Calculated values (PBEsol, Quantum ESPRESSO 7.5) of the volume per atom, effective hole mass and formation energy for 10 crystals that contain nitrogen follow.

```json
[
  {"crystal": "AlGa2B3N6 (Cm)", "volume per atom (Å³)": 8.4, "hole mass (mₑ)": 0.63, "formation energy (eV/atom)": -0.75},
  {"crystal": "Sc2AlB5N8 (Cm)", "volume per atom (Å³)": 8.8, "hole mass (mₑ)": 1.39, "formation energy (eV/atom)": -1.08},
  {"crystal": "Al3Ga2InN6 (P3m1)", "volume per atom (Å³)": 11.6, "hole mass (mₑ)": 0.73, "formation energy (eV/atom)": -0.90},
  {"crystal": "ZnInSiN3 (Cc)", "volume per atom (Å³)": 11.7, "hole mass (mₑ)": 0.80, "formation energy (eV/atom)": -0.60},
  {"crystal": "ScAlGa2N4 (P-42m)", "volume per atom (Å³)": 11.8, "hole mass (mₑ)": 1.62, "formation energy (eV/atom)": -1.04},
  {"crystal": "InAlN2 (Pmc2_1)", "volume per atom (Å³)": 12.7, "hole mass (mₑ)": 0.48, "formation energy (eV/atom)": -0.74},
  {"crystal": "ScGaN2 (R3m)", "volume per atom (Å³)": 12.8, "hole mass (mₑ)": 0.83, "formation energy (eV/atom)": -1.09},
  {"crystal": "GaInN2 (I-42d)", "volume per atom (Å³)": 13.2, "hole mass (mₑ)": 0.16, "formation energy (eV/atom)": -0.30},
  {"crystal": "Li6I3N (P-3m1)", "volume per atom (Å³)": 19.3, "hole mass (mₑ)": 1.17, "formation energy (eV/atom)": -0.97},
  {"crystal": "Ba2IN (R-3m)", "volume per atom (Å³)": 30.7, "hole mass (mₑ)": 1.36, "formation energy (eV/atom)": -1.20}
]
```

The highest formation energy in the table belongs to GaInN2 (−0.30 eV/atom), the lowest to Ba2IN (−1.20 eV/atom). Where the formation energy is higher, the effective hole mass is mostly smaller. The tendency fails for ZnInSiN3 and AlGa2B3N6. Although ZnInSiN3 has the higher formation energy (−0.60 eV/atom against −0.75 eV/atom), its effective hole mass is larger (0.80 mₑ against 0.63 mₑ). Likewise, ScAlGa2N4 and ScGaN2 do not follow the trend. Of the two, ScAlGa2N4 has the higher formation energy (−1.04 eV/atom against −1.09 eV/atom), while its effective hole mass, 1.62 mₑ, is larger than the 0.83 mₑ of ScGaN2.